Table of ionisation energy, band gap, electron affinity and mean nearest-neighbour distance for films with (11-20) faces that contain oxygen

The following table contains calculated values: the ionisation energy, band gap, electron affinity and mean nearest-neighbour distance of 16 films with (11-20) faces that contain oxygen, obtained with PBEsol in Quantum ESPRESSO.

| crystal | crystal structure | film | ionisation energy (eV) | band gap (eV) | electron affinity (eV) | mean nearest-neighbour distance (Å) |
|---|---|---|---|---|---|---|
| Al3GaO6(11-20) | R-3 | 7.3 Å | 7.32 | 3.039 | 4.28 | 1.8110 |
| ZnGeO3(11-20) | R3c | 7.5 Å | 6.91 | 1.225 | 5.68 | 1.8403 |
| LiNbO3(11-20) | R3c | 5.1 Å | 6.37 | 3.587 | 2.78 | 1.8520 |
| ScAlO3(11-20) | R3c | 5.1 Å | 6.48 | 3.614 | 2.87 | 1.8809 |
| Li2TaNbO6(11-20) | R-3 | 10.3 Å | 7.03 | 3.150 | 3.88 | 1.8895 |
| ZnHgO2(11-20) | P3m1 | 5.0 Å | 6.13 | 1.541 | 4.59 | 1.9057 |
| Al2CO(11-20) | P-6m2 | 5.2 Å | 4.90 | 1.789 | 3.11 | 1.9339 |
| ZnCdO2(11-20) | R3m | 5.0 Å | 5.70 | 1.059 | 4.65 | 1.9437 |
| ZnGaTlO4(11-20) | R3m | 5.1 Å | 5.88 | 0.693 | 5.18 | 1.9437 |
| ScGaHgO4(11-20) | R3m | 8.3 Å | 6.14 | 1.561 | 4.58 | 1.9781 |
| NaSbO3(11-20) | R-3 | 5.3 Å | 6.80 | 2.320 | 4.48 | 1.9957 |
| TaAgO3(11-20) | R-3c | 8.2 Å | 5.86 | 1.844 | 4.02 | 2.0036 |
| MgSnO3(11-20) | R-3 | 7.9 Å | 6.81 | 1.417 | 5.40 | 2.0074 |
| LaAgO2(11-20) | R-3m | 3.8 Å | 4.69 | 2.808 | 1.88 | 2.0472 |
| NaScO2(11-20) | R-3m | 9.4 Å | 4.58 | 3.118 | 1.46 | 2.1035 |
| La3YO6(11-20) | P3m1 | 7.7 Å | 4.12 | 2.832 | 1.29 | 2.2506 |

In general, a larger mean nearest-neighbour distance goes together with a lower ionisation energy. An exception is MgSnO3(11-20). Its mean nearest-neighbour distance of 2.0074 Å exceeds the 1.9339 Å of Al2CO(11-20), but its ionisation energy, 6.81 eV, is higher than that of Al2CO(11-20), 4.90 eV.